**Table of density and lattice parameter a: crystals of space group P6/mmm that contain germanium**

Logged here are 12 crystals of space group P6/mmm that contain germanium with their density and lattice parameter a, computed at the PBEsol level using GPAW 26.7.0.

| crystal | density (g/cm³) | a (Å) |
|---|---|---|
| CaGe2 | 4.505 | 4.38 |
| LaGe2 | 6.753 | 4.40 |
| Ge2Sn | 6.987 | 4.89 |
| FeGe | 7.670 | 4.91 |
| FeNiGe2 | 7.796 | 4.93 |
| ZrFe6Ge6 | 8.400 | 4.97 |
| TiCo6Ge6 | 8.534 | 4.96 |
| ZrCo6Ge6 | 8.777 | 5.00 |
| HfFe6Ge6 | 9.287 | 4.96 |
| HfCo6Ge6 | 9.682 | 4.99 |
| TaCo6Ge6 | 9.852 | 4.96 |
| LaIr3SiGe | 13.290 | 5.60 |

The lattice parameter a is largest for LaIr3SiGe (5.60 Å) and smallest for CaGe2 (4.38 Å). By and large, the lattice parameter a rises with the density. Crystals whose density is higher tend to have a lattice parameter a that is larger. TaCo6Ge6 goes against this: its density is higher than that of ZrCo6Ge6 (9.852 g/cm³ against 8.777 g/cm³), yet its lattice parameter a is smaller (4.96 Å against 5.00 Å). In the series TiCo6Ge6 4.96 Å, ZrCo6Ge6 5.00 Å, HfCo6Ge6 4.99 Å, only one element is swapped for the next one down its group, and the lattice parameter a does not move in one direction all the way.